For 11 crystals that contain oxygen, the formation energy and minimum optical phonon frequency were calculated with SevenNet-l3i5 using SevenNet, and the table gives the results.

| crystal | structure | formation energy (eV/atom) | min. optical phonon at Γ (cm⁻¹) |
|---|---|---|---|
| MgCd2TeO6 | Fm-3m | −1.2413 | −276.7 |
| Lu2C2O7 | C2/m | −2.2169 | −178.2 |
| Lu2Pb2O7 | C2/m | −2.0293 | −122.6 |
| Mg2Hg2OF6 | Pmmn | −2.2914 | −68.2 |
| BaZrNbPbO6 | Pmm2 | −2.5575 | −65.8 |
| ZrHf2Pb3O9 | Amm2 | −2.5242 | −58.9 |
| La3TiAl2O9 | P4/mmm | −3.2607 | 52.2 |
| BaSrTiNbO6 | F-43m | −2.9408 | 77.9 |
| Ba3HfSn2O9 | Cmmm | −2.5956 | 81.0 |
| Zr2SiGeO8 | Cmm2 | −2.5767 | 101.0 |
| MgO | wurtzite | −2.6221 | 184.1 |

- MgO has the highest minimum optical phonon frequency, 184.1 cm⁻¹, while MgCd2TeO6 has the lowest, −276.7 cm⁻¹.
- Where the minimum optical phonon frequency is higher, the formation energy is usually lower.
- The tendency fails for Zr2SiGeO8 and La3TiAl2O9. Although Zr2SiGeO8 has the higher minimum optical phonon frequency, 101.0 cm⁻¹ against 52.2 cm⁻¹, its formation energy of −2.5767 eV/atom is higher than the −3.2607 eV/atom of La3TiAl2O9.

Phonon frequencies below zero in this table are imaginary frequencies and mark the structure as unstable in this form.